# Minimum direct gap, formation energy and effective electron mass across crystals that contain iodine

Let's start with the table. It has 17 crystals that contain iodine, and the minimum direct gap, formation energy and effective electron mass for each come from calculations with PBE+D3(BJ) in Quantum ESPRESSO 7.5.

| crystal | structure | minimum direct gap (eV) | formation energy (eV/atom) | electron mass (mₑ) |
|---|---|---|---|---|
| Bi2IBr | Cm | 0.42 | −0.559 | 0.22 |
| SbSI | Pnma | 1.66 | −0.545 | 0.33 |
| BiI3 | P-31m | 2.20 | −0.789 | 0.35 |
| Mg2SbI | R3m | 0.37 | −0.499 | 0.18 |
| BiSbI3Cl3 | P3 | 2.21 | −0.866 | 0.46 |
| CaCdI4 | P2/m | 2.36 | −1.401 | 0.62 |
| LiIO4 | I4_1/a | 1.74 | −0.723 | 0.48 |
| Sb4S4I3Br | Pm | 1.49 | −0.563 | 0.35 |
| BiSbI6 | R3 | 2.14 | −0.743 | 0.49 |
| Sb2SeSI2 | Pmc2_1 | 1.42 | −0.506 | 0.32 |
| Bi2I3Br3 | Cm | 2.30 | −0.881 | 0.45 |
| ZnCdI2Br2 | Pmm2 | 2.04 | −0.923 | 0.26 |
| In2SbI | P6_3mc | 0.90 | −0.136 | 0.38 |
| CdHgI4 | P-4m2 | 1.43 | −0.700 | 0.23 |
| Li4I3Cl | P3m1 | 4.38 | −1.541 | 0.39 |
| RbNaI2O8 | R3m | 2.43 | −0.638 | 0.88 |
| Cd2I3Cl | R-3m | 1.90 | −0.933 | 0.45 |

For minimum direct gap, the two ends are Li4I3Cl at 4.38 eV and Mg2SbI at 0.37 eV. There's a tendency here in the other direction. Where the formation energy is higher, the minimum direct gap is usually smaller.

If you compare RbNaI2O8 with Cd2I3Cl, it goes against the trend. RbNaI2O8 has the higher formation energy (−0.638 eV/atom against −0.933 eV/atom), and still its minimum direct gap (2.43 eV) is larger than that of Cd2I3Cl (1.90 eV). The 3 crystals that contain chlorine have a mean minimum direct gap of 2.83 eV, and the rest have one of 1.64 eV.